**Crystals that contain hafnium: densities of states near the Fermi level**

Below are densities of states near the Fermi level of 6 crystals that contain hafnium, calculated with optB88-vdW using Quantum ESPRESSO 7.5. Before these calculations, all structures had been relaxed with r2SCAN. Mean atomic masses come straight from the formulas, not from the calculations.

```
crystal,structure,DOS within 0.2 eV of the Fermi level (states/eV per atom),mean atomic mass (u)
Hf3Pt,Pm-3n,1.12,182.64
Hf2TaNbSi4,Pmmm,0.47,92.90
Hf2TiTaSi4,Pmmm,0.52,87.27
ZrHfSi2,P4/mmm,0.24,81.47
Hf2Ge,I4/mcm,0.42,143.20
HfWMo2N4,P3m1,0.37,76.28
```

At the top of the range in density of states near the Fermi level stands Hf3Pt with 1.12 states/eV per atom. At the bottom stands ZrHfSi2 with 0.24 states/eV per atom. On the whole, density of states near the Fermi level follows mean atomic mass: where the mean atomic mass is higher, the density of states near the Fermi level tends to be higher. Compare Hf2Ge with Hf2TiTaSi4. Hf2Ge has the higher mean atomic mass, 143.20 u against 87.27 u, and still its density of states near the Fermi level of 0.42 states/eV per atom is lower than the 0.52 states/eV per atom of Hf2TiTaSi4.